**Computed density, volume per atom, Poisson's ratio and band gap across crystals of three elements**

The calculations used PBEsol in GPAW 26.7.0 and cover 8 crystals of three elements. For each, the table gives the density, volume per atom, Poisson's ratio and band gap. As is usual for PBEsol, the calculated band gaps tend to be smaller than measured ones.

\begin{tabular}{lrrrr}
\hline
crystal & density (g/cm³) & volume per atom (Å³) & Poisson's ratio & band gap (eV) \\
\hline
GaIn3Sb4 (P-43m) & 5.707 & 32.775 & 0.295 & 0.00 \\
MnGaCo2 (Heusler) & 8.905 & 11.306 & 0.314 & 0.00 \\
LuAlIn2 (P4/mmm) & 8.444 & 21.218 & 0.270 & 0.00 \\
HgCdTe2 (P4/mmm) & 8.759 & 26.930 & 0.323 & 0.00 \\
ZnGeSb2 (I-42d) & 5.669 & 27.939 & 0.275 & 0.00 \\
Zn4TeSe3 (Amm2) & 5.496 & 23.645 & 0.305 & 0.74 \\
Mg2SnS3 (P-3m1) & 3.718 & 19.614 & 0.266 & 0.94 \\
Si2As2O (Cmc2\_1) & 3.731 & 19.761 & 0.147 & 0.99 \\
\hline
\end{tabular}

There is a tendency for the density to be higher where the Poisson's ratio is higher. Zn4TeSe3 and LuAlIn2 run against this tendency. Zn4TeSe3 has the higher Poisson's ratio of the two (0.305 against 0.270), yet its density is lower (5.496 g/cm³ against 8.444 g/cm³). HgCdTe2 shows the highest Poisson's ratio, 0.323. At the other end, Si2As2O has the lowest Poisson's ratio, 0.147. LuAlIn2 and Mg2SnS3 match closely in Poisson's ratio (0.270, 0.266) but not in density (8.444 g/cm³, 3.718 g/cm³).